## Calculated gap between filled and empty levels and maximum atomic spin moment of point defects in crystals that contain sulfur

Each of the 12 point defects in crystals that contain sulfur in the table was calculated with PBE in GPAW, and the columns give the resulting gap between filled and empty levels and maximum atomic spin moment. A prior relaxation with PBEsol provided the crystal structures for these calculations.

| crystal | crystal structure | defect | gap between filled and empty levels (eV) | max. spin moment of an atom (μB) |
|---|---|---|---|---|
| Mn2SiS4 | Pnma | Au-doped, cell of 28 atoms | 0.000 | 4.204 |
| MnS | R-3m | B interstitial, cell of 29 atoms | 0.076 | 3.900 |
| LiHS | Pmc2_1 | 12.5% Mn | 0.441 | 3.545 |
| FeCu2SnS4 | Fmm2 | Ag-doped, cell of 32 atoms | 0.000 | 2.930 |
| BaFe2S4 | P6_322 | Co-doped, cell of 28 atoms | 0.000 | 2.692 |
| CrCuS2 | R3m | Zn-doped, cell of 28 atoms | 0.000 | 2.616 |
| W2MoS6 | – | Mo-on-S antisite (next to 2 Mo and 1 W), sheet, cell of 27 atoms | 0.315 | 1.626 |
| NbCu3S4 | P-43m | Nb-on-Cu antisite, cell of 32 atoms | 0.063 | 0.731 |
| Li2VCuS4 | P-42m | Mo-doped, cell of 32 atoms | 0.079 | 0.543 |
| TaCu3S4 | P-43m | Cl-doped, cell of 32 atoms | 0.000 | 0.383 |
| WMoS4 | – | 25% In, sheet | 0.024 | 0.195 |
| MoS2 | – | 4.17% P, sheet | 0.066 | 0.131 |

The largest maximum atomic spin moment in the table belongs to Au-doped Mn2SiS4 (4.204 μB), the smallest to MoS2 with 4.17% P (0.131 μB). The gap between filled and empty levels does not follow the maximum atomic spin moment in any clear way here. The mean maximum atomic spin moment is 0.651 μB among the 3 crystals that contain molybdenum and 2.394 μB among the others.